## Calculated maximum shift of a host atom and density of states near the Fermi level of hydrogen interstitials

Using PBE calculations run in VASP 6.6.1, the maximum shift of a host atom and density of states near the Fermi level were determined for 9 hydrogen interstitials. The results are shown below.

```
crystal    crystal structure                            defect  max. shift of a host atom (Å)  DOS within 0.4 eV of the Fermi level (states/eV per atom)
NbC              zinc blende  H interstitial, cell of 33 atoms                            0.1                                                       0.48
YB2C2                 P4/mbm  H interstitial, cell of 31 atoms                            0.2                                                       0.15
Ir                       fcc  H interstitial, cell of 28 atoms                            0.0                                                       0.88
LaSb2As3               P-6m2  H interstitial, cell of 25 atoms                            0.1                                                       0.36
TiAl6W                  C2/m  H interstitial, cell of 25 atoms                            0.1                                                       0.31
In2PN                    R3m  H interstitial, cell of 29 atoms                            0.7                                                       0.10
CdSe               rock salt  H interstitial, cell of 33 atoms                            0.2                                                       0.08
Sr2TiTaO6             P4/mmm  H interstitial, cell of 31 atoms                            0.2                                                       0.25
Cu3Au             Cu3Au type  H interstitial, cell of 33 atoms                            0.0                                                       0.29
```

Sorting the crystals by density of states near the Fermi level reveals a general tendency for the maximum shift of a host atom to be smaller where the density of states near the Fermi level is higher. A counterexample is provided by the H interstitial in NbC, whose density of states near the Fermi level of 0.48 states/eV per atom is higher than the 0.29 states/eV per atom of the H interstitial in Cu3Au, while its maximum shift of a host atom of 0.1 Å is larger than that of the H interstitial in Cu3Au, which is 0.0 Å.